# Calculated maximum zone-centre phonon frequency without LO shift, mean nearest-neighbour distance and elastic constant C12 for crystals of space group P-6

Below, maximum zone-centre phonon frequency without LO shift, mean nearest-neighbour distance and elastic constant C12 for 11 crystals of space group P-6. All of it was calculated in UPET at the PET-OMat-S level.

```json
[
  {"crystal": "VMo2N3", "max. phonon at Γ, no LO shift (cm⁻¹)": 647.22, "mean nearest-neighbour distance (Å)": 2.017, "C12 (GPa)": 272},
  {"crystal": "Ta2WN3", "max. phonon at Γ, no LO shift (cm⁻¹)": 661.82, "mean nearest-neighbour distance (Å)": 2.079, "C12 (GPa)": 251},
  {"crystal": "Ta2MoN3", "max. phonon at Γ, no LO shift (cm⁻¹)": 661.13, "mean nearest-neighbour distance (Å)": 2.074, "C12 (GPa)": 246},
  {"crystal": "Ta2Nb2CrWN6", "max. phonon at Γ, no LO shift (cm⁻¹)": 667.44, "mean nearest-neighbour distance (Å)": 2.064, "C12 (GPa)": 220},
  {"crystal": "Ta2CrN3", "max. phonon at Γ, no LO shift (cm⁻¹)": 653.14, "mean nearest-neighbour distance (Å)": 2.050, "C12 (GPa)": 218},
  {"crystal": "Pt6SiGe2", "max. phonon at Γ, no LO shift (cm⁻¹)": 349.93, "mean nearest-neighbour distance (Å)": 2.481, "C12 (GPa)": 191},
  {"crystal": "ZrTa2N3", "max. phonon at Γ, no LO shift (cm⁻¹)": 675.54, "mean nearest-neighbour distance (Å)": 2.109, "C12 (GPa)": 185},
  {"crystal": "Mn6AlBSb", "max. phonon at Γ, no LO shift (cm⁻¹)": 580.76, "mean nearest-neighbour distance (Å)": 2.303, "C12 (GPa)": 86},
  {"crystal": "Mg3Hg3As2P", "max. phonon at Γ, no LO shift (cm⁻¹)": 261.28, "mean nearest-neighbour distance (Å)": 2.800, "C12 (GPa)": 53},
  {"crystal": "CaMgGeSe3", "max. phonon at Γ, no LO shift (cm⁻¹)": 203.70, "mean nearest-neighbour distance (Å)": 2.717, "C12 (GPa)": 46},
  {"crystal": "Al3As8P3", "max. phonon at Γ, no LO shift (cm⁻¹)": 389.56, "mean nearest-neighbour distance (Å)": 2.389, "C12 (GPa)": 32}
]
```

On the whole, the crystals with a higher elastic constant C12 are the ones with a smaller mean nearest-neighbour distance. Compare Ta2WN3 and Ta2CrN3. The elastic constant C12 of Ta2WN3 is higher (251 GPa against 218 GPa), but its mean nearest-neighbour distance is larger (2.079 Å against 2.050 Å). The series Ta2CrN3 218 GPa, Ta2MoN3 246 GPa, Ta2WN3 251 GPa shows the elastic constant C12 rising at each step down the group. The elastic constant C12 spans from Al3As8P3, at 32 GPa, to VMo2N3, at 272 GPa. For the 6 crystals that contain nitrogen, the mean elastic constant C12 comes to 232 GPa. The others average 82 GPa.